## Mean nearest-neighbour distance and band gap of crystals of space group P-3m1 that contain oxygen

VASP 6.6.1 calculations with LDA give the mean nearest-neighbour distance and band gap listed here for 12 crystals of space group P-3m1 that contain oxygen.

```
crystal,mean nearest-neighbour distance (Å),band gap (eV)
Mg2SiO4,1.76,4.896
Y2O3,2.24,4.122
LaLuAl2O6,1.92,3.568
Ba3SrTa2O9,2.16,3.404
Zr2HfO6,2.16,3.388
LaLu2YO6,2.18,3.154
Al2GaInO6,1.90,2.831
ScAlCu2O4,1.86,2.063
Na3TaSb2O9,2.11,1.878
Al2Ge2O5,2.04,0.000
Li2Ag4O3,2.13,0.000
Ba2LaFe3O9,2.07,0.000
```

The largest mean nearest-neighbour distance belongs to Y2O3 (2.24 Å), the smallest to Mg2SiO4 (1.76 Å). Here the band gap says little about the mean nearest-neighbour distance.